# Computed lattice parameter a, bulk modulus and elastic constant C44 for a set of crystals of space group P-3m1

The table below collects the calculated lattice parameter a, bulk modulus and elastic constant C44 of 6 crystals of space group P-3m1, obtained with rev-vdW-DF2 in Quantum ESPRESSO 7.5. Mean atomic masses are taken from the formula rather than from the calculations.

| crystal | a (Å) | mean atomic mass (u) | bulk modulus (GPa) | C44 (GPa) |
|---|---|---|---|---|
| MgH2O2 | 3.1693 | 11.66 | 52.03 | 27.3 |
| CdH2O2 | 3.5524 | 29.28 | 46.29 | 18.0 |
| Cd3H4O5 | 3.4887 | 35.10 | 49.04 | 10.0 |
| SiH | 3.8885 | 14.55 | 24.01 | 9.0 |
| GeH | 4.0429 | 36.82 | 19.99 | 8.4 |
| HC | 2.5337 | 6.51 | 80.67 | 4.3 |

In this table the bulk modulus and the elastic constant C44 show no clear relation.